The table lists the net spin moment per atom, density of states near the Fermi level and degree of spin polarisation near the Fermi level of 9 crystals of space group P4/mmm, calculated with PBE in CP2K 2026.2. The geometry of each crystal was taken from a previous relaxation with PBEsol. The mean atomic mass is not a result of the calculations. It follows directly from the chemical formula.

<table>
<tr><th>crystal</th><th>net moment per atom (μB)</th><th>mean atomic mass (u)</th><th>DOS within 0.2 eV of the Fermi level (states/eV per atom)</th><th>degree of spin polarisation (%)</th></tr>
<tr><td>CaFeO2</td><td>0.76</td><td>31.98</td><td>0.4</td><td>61.06</td></tr>
<tr><td>TiNi2W</td><td>0.07</td><td>87.27</td><td>0.9</td><td>0.98</td></tr>
<tr><td>La2TiNiO6</td><td>0.09</td><td>48.04</td><td>0.2</td><td>12.89</td></tr>
<tr><td>MnGa2Fe</td><td>1.09</td><td>62.56</td><td>0.7</td><td>62.87</td></tr>
<tr><td>Nb2CrFe</td><td>0.11</td><td>73.41</td><td>0.7</td><td>18.26</td></tr>
<tr><td>La2ScRuO6</td><td>0.08</td><td>51.98</td><td>0.3</td><td>42.09</td></tr>
<tr><td>Mn2FeNi</td><td>1.91</td><td>56.10</td><td>0.8</td><td>31.87</td></tr>
<tr><td>AlNi6Au</td><td>0.26</td><td>72.01</td><td>1.1</td><td>51.07</td></tr>
<tr><td>Al3CoCu2</td><td>0.10</td><td>44.50</td><td>0.3</td><td>7.58</td></tr>
</table>

On the whole, the mean atomic mass and the density of states near the Fermi level rise together: where the mean atomic mass is higher, the density of states near the Fermi level is mostly higher too. Not every pair follows the tendency. La2TiNiO6 has the higher mean atomic mass (48.04 u, compared with 31.98 u for CaFeO2), yet its density of states near the Fermi level is lower (0.2 states/eV per atom, compared with 0.4 states/eV per atom). Among the crystals, 3 contain oxygen. Their mean density of states near the Fermi level is 0.3 states/eV per atom, while the other crystals have a mean of 0.8 states/eV per atom.